The table lists the Fermi velocity and density of states near the Fermi level of 11 crystals of space group P-6m2, calculated with r2SCAN in the unnamed plane-wave code. Geometries come from an earlier relaxation with PBEsol. Mean atomic mass is taken from the formula, not from the calculations.

| crystal | mean atomic mass (u) | mean Fermi velocity (×10⁵ m/s) | DOS within 0.2 eV of the Fermi level (states/eV per atom) |
|---|---|---|---|
| CrNi3 | 57 | 2.88 | 1.166 |
| FeCo3 | 58 | 2.89 | 0.890 |
| ZrWC2 | 75 | 3.12 | 0.572 |
| HfVN2 | 64 | 3.81 | 0.623 |
| ZrNbN2 | 53 | 4.32 | 0.373 |
| CoCu2Ag | 73 | 5.43 | 0.524 |
| NiCu3 | 62 | 5.73 | 0.488 |
| NiAg3 | 96 | 6.20 | 0.509 |
| Ni2AsP | 56 | 6.23 | 0.417 |
| Ni2SbAs | 79 | 6.33 | 0.442 |
| Al3Ag | 47 | 10.63 | 0.313 |

The highest Fermi velocity belongs to Al3Ag, at 10.63 ×10⁵ m/s. The lowest Fermi velocity belongs to CrNi3, at 2.88 ×10⁵ m/s. A higher density of states near the Fermi level mostly goes with a lower Fermi velocity in this table.

NiAg3 runs against this: its density of states near the Fermi level is higher than that of ZrNbN2 (0.509 states/eV per atom against 0.373 states/eV per atom), yet its Fermi velocity is higher (6.20 ×10⁵ m/s against 4.32 ×10⁵ m/s). The mean Fermi velocity is 7.42 ×10⁵ m/s among the 3 crystals that contain silver and 4.41 ×10⁵ m/s among the others.